Here 11 crystals that contain iron are compared by their net spin moment per atom, Fermi velocity and degree of spin polarisation near the Fermi level, each value calculated with r2SCAN as implemented in the unnamed plane-wave code. Before these calculations, all structures were relaxed with a different method, PBE.

```json
[
  {"crystal": "Fe3Ge", "structure": "Cu3Au type", "net moment per atom (μB)": 1.94, "mean Fermi velocity (×10⁵ m/s)": 5.2, "degree of spin polarisation (%)": 9.3},
  {"crystal": "GaFe3", "structure": "Cu3Au type", "net moment per atom (μB)": 1.82, "mean Fermi velocity (×10⁵ m/s)": 3.6, "degree of spin polarisation (%)": 36.4},
  {"crystal": "MnFe2Co", "structure": "P2/m", "net moment per atom (μB)": 2.59, "mean Fermi velocity (×10⁵ m/s)": 3.6, "degree of spin polarisation (%)": 38.3},
  {"crystal": "Fe3Si", "structure": "Fm-3m", "net moment per atom (μB)": 1.63, "mean Fermi velocity (×10⁵ m/s)": 4.2, "degree of spin polarisation (%)": 40.3},
  {"crystal": "Fe3Co", "structure": "Cmmm", "net moment per atom (μB)": 2.46, "mean Fermi velocity (×10⁵ m/s)": 5.0, "degree of spin polarisation (%)": 41.2},
  {"crystal": "Fe2NiPt", "structure": "C2/m", "net moment per atom (μB)": 1.75, "mean Fermi velocity (×10⁵ m/s)": 3.4, "degree of spin polarisation (%)": 61.3},
  {"crystal": "FeCoNi", "structure": "I4mm", "net moment per atom (μB)": 1.85, "mean Fermi velocity (×10⁵ m/s)": 3.1, "degree of spin polarisation (%)": 62.8},
  {"crystal": "FeCo", "structure": "R-3m", "net moment per atom (μB)": 2.30, "mean Fermi velocity (×10⁵ m/s)": 3.5, "degree of spin polarisation (%)": 66.6},
  {"crystal": "FeCoNiPt", "structure": "P4mm", "net moment per atom (μB)": 1.49, "mean Fermi velocity (×10⁵ m/s)": 3.0, "degree of spin polarisation (%)": 68.3},
  {"crystal": "Fe2CoNi", "structure": "Imm2", "net moment per atom (μB)": 1.99, "mean Fermi velocity (×10⁵ m/s)": 2.9, "degree of spin polarisation (%)": 68.9},
  {"crystal": "FeO", "structure": "NiAs type", "net moment per atom (μB)": 2.00, "mean Fermi velocity (×10⁵ m/s)": 1.5, "degree of spin polarisation (%)": 100.0}
]
```

As a rule, though not without exceptions, a higher degree of spin polarisation near the Fermi level goes with a lower Fermi velocity in this table. Fe3Co runs against this trend. Its degree of spin polarisation near the Fermi level is higher than that of GaFe3 (41.2 % against 36.4 %), yet its Fermi velocity is higher (5.0 ×10⁵ m/s against 3.6 ×10⁵ m/s). Reading down the column, Fe3Ge has the highest Fermi velocity, 5.2 ×10⁵ m/s, and FeO the lowest, 1.5 ×10⁵ m/s.